Calculations with r2SCAN in VASP 6.6.1 provide the density and volume per atom of the 20 crystals that contain hafnium shown in the table below.

| crystal | density (g/cm³) | volume per atom (Å³) |
|---|---|---|
| HfIr (CsCl type) | 17.70 | 17.4 |
| MgHfHg6 (P-6m2) | 13.57 | 21.5 |
| HfTiTaN3 (P-3m1) | 11.73 | 10.6 |
| ZrHf3C4 (Pm-3m) | 11.12 | 12.6 |
| HfMo2N3 (C2/m) | 10.76 | 10.6 |
| Hf3CoNiSi3 (Cmc2_1) | 10.24 | 15.0 |
| HfNb2N3 (P2/m) | 10.22 | 11.0 |
| ZrHfMo4N6 (C2/m) | 9.39 | 10.9 |
| Hf2Ti3C2N3 (Imm2) | 8.79 | 10.7 |
| Zr6HfRuN8 (P2/m) | 8.30 | 11.7 |
| HfTi3Nb2N6 (P4/mmm) | 7.92 | 10.3 |
| Ba2HfGeO6 (P4/mmm) | 7.77 | 13.3 |
| HfTi2WSi4 (Pmm2) | 7.60 | 15.6 |
| HfVO4 (P2_12_12) | 7.41 | 11.0 |
| ZrHfMo2Si4 (Pmm2) | 7.28 | 16.4 |
| HfTeS (R3m) | 6.84 | 27.4 |
| Hf2TiGeO8 (P2) | 6.77 | 12.4 |
| HfNbSi2O8 (P2) | 5.85 | 10.8 |
| HfTi2NbO8 (Cm) | 5.25 | 13.1 |
| HfMoO5 (I4mm) | 4.43 | 19.0 |

No clear relation between the density and the volume per atom is evident in this table. Density is obtained as the mean atomic mass over the volume per atom. When these are expressed in u and Å³ respectively, a factor of 1.6605 converts the quotient to g/cm³. Separating out the 6 crystals that contain oxygen gives a mean density of 6.25 g/cm³ for this group and 10.10 g/cm³ for the others.